Effective electron mass and band gap for a set of crystals that contain oxygen

We calculated the effective electron mass and band gap of 16 crystals that contain oxygen with vdW-DF-C09. The runs were done in SIESTA. The table shows the results. The geometries used here were relaxed with another method, PBEsol. The column for mean atomic mass follows directly from each formula.

```
crystal	mean atomic mass (u)	electron mass (mₑ)	band gap (eV)
MgCdGe2O4 (R3m)	43	0.54	0.384
Mg2GeSe2O2 (Cm)	44	0.27	0.555
GaInO3 (Cm)	47	0.19	1.376
SrLi2Nb2O7 (I4/mmm)	33	0.40	1.486
CdPbSb4O12 (P-31m)	55	0.31	1.764
SrCaSn2O6 (I-42m)	46	0.29	1.891
MgZnSn2O6 (R3)	42	0.23	1.961
MgPbSb4O12 (P-31m)	51	0.35	2.255
ZrTi3O8 (Cm)	30	0.64	2.269
LuTa4AgO12 (P-1)	67	1.45	2.355
SnSiO4 (C2)	35	0.76	2.950
ScBiO3 (R3c)	60	0.73	3.059
Mg4SiSnO8 (F-43m)	27	0.32	3.160
Na2H6SeSO10 (P1)	16	0.89	3.973
Li2H6SeSO10 (P1)	15	0.89	4.011
La2ScInO6 (P2_1/c)	53	0.83	4.251
```

The band gap and the effective electron mass tend to rise together. A larger band gap mostly goes with a larger effective electron mass. The tendency does not hold for MgZnSn2O6 and MgCdGe2O4. The band gap of MgZnSn2O6 is larger (1.961 eV, against 0.384 eV for MgCdGe2O4). Its effective electron mass is smaller (0.23 mₑ, against 0.54 mₑ). Mg4SiSnO8 and ZrTi3O8 are another exception. Mg4SiSnO8 has the larger band gap (3.160 eV against 2.269 eV), but its effective electron mass is smaller: 0.32 mₑ against 0.64 mₑ. Split the table into the 5 crystals that contain magnesium and the rest. The mean band gap is 1.663 eV for the first group and 2.671 eV for the second. The band gap ranges from 0.384 eV for MgCdGe2O4 to 4.251 eV for La2ScInO6.